Listed below are 10 crystals of space group P4_2/mnm with their volume per atom and density, calculated in UPET 0.3.1 at the PET-OMat-S level. Unlike the other columns, the mean atomic mass comes directly from the formula.

<table>
<tr><th>crystal</th><th>volume per atom (Å³)</th><th>density (g/cm³)</th><th>mean atomic mass (u)</th></tr>
<tr><td>Al3Ru</td><td>17.6</td><td>4.298</td><td>45.50</td></tr>
<tr><td>In3Ru</td><td>23.1</td><td>8.005</td><td>111.38</td></tr>
<tr><td>CdO</td><td>17.9</td><td>5.966</td><td>64.20</td></tr>
<tr><td>V2Al</td><td>14.0</td><td>5.085</td><td>42.96</td></tr>
<tr><td>Nb2ZnSe6</td><td>24.2</td><td>5.536</td><td>80.56</td></tr>
<tr><td>Tl3Ru</td><td>25.0</td><td>11.840</td><td>178.55</td></tr>
<tr><td>Ta2FeO6</td><td>12.0</td><td>7.897</td><td>57.08</td></tr>
<tr><td>Nb2NiSe6</td><td>22.3</td><td>5.932</td><td>79.81</td></tr>
<tr><td>PdF2</td><td>14.4</td><td>5.562</td><td>48.14</td></tr>
<tr><td>Ga3Ru</td><td>18.2</td><td>7.092</td><td>77.56</td></tr>
</table>

The volume per atom is largest for Tl3Ru, at 25.0 Å³, and smallest for Ta2FeO6, at 12.0 Å³. In most cases, a higher mean atomic mass goes with a larger volume per atom. The tendency does not hold for Ta2FeO6 compared with Al3Ru. Although the mean atomic mass of Ta2FeO6 is higher, at 57.08 u against 45.50 u, its volume per atom of 12.0 Å³ is smaller than the 17.6 Å³ of Al3Ru. Along Al3Ru 17.6 Å³, Ga3Ru 18.2 Å³, In3Ru 23.1 Å³, Tl3Ru 25.0 Å³, only one element changes, each time to the next heavier member of its group, and the volume per atom grows with every step.